Listed are 16 crystals that contain sulfur together with their effective hole mass and volume per atom. The numbers come from calculations with LDA, run in SIESTA.

```
crystal	structure	hole mass (mₑ)	volume per atom (Å³)
Mg5CdSe4S2	Cm	0.557	24.916
Zn4Te2SeS	Amm2	0.220	23.235
MgCd2S3	Pmn2_1	0.580	23.488
SnS2	CdI2 type	0.513	21.687
Mo4Te5S3	Pm	1.784	22.022
SbSBr	Pnma	0.536	24.691
MgPbS2	R3m	0.699	27.541
ZnCd2SeS2	P3m1	0.265	23.388
KTl2Bi3S6	C2/m	0.321	25.827
Pb2SeS	Amm2	0.163	25.793
Mo2SeS3	P-3m1	0.818	17.651
Zn3HgPbS5	R3m	0.615	22.558
Zn5Hg3SeS7	P3m1	0.236	21.450
HgPbSeS	P6_3mc	1.447	27.402
AlInS3	R32	0.639	19.303
MgZn3S4	Pmm2	0.419	19.787
```

The largest effective hole mass in the table belongs to Mo4Te5S3, at 1.784 mₑ. At the other end, Pb2SeS has the smallest effective hole mass, at 0.163 mₑ. If you sort the entries by volume per atom, the effective hole mass does not follow any clear pattern. With a volume per atom of 27.541 Å³, MgPbS2 is close to HgPbSeS at 27.402 Å³. Their effective hole masses are not close, though, at 0.699 mₑ and 1.447 mₑ.

Whether a crystal in this list can be made is a separate question that such calculations do not answer, and some exist only on paper.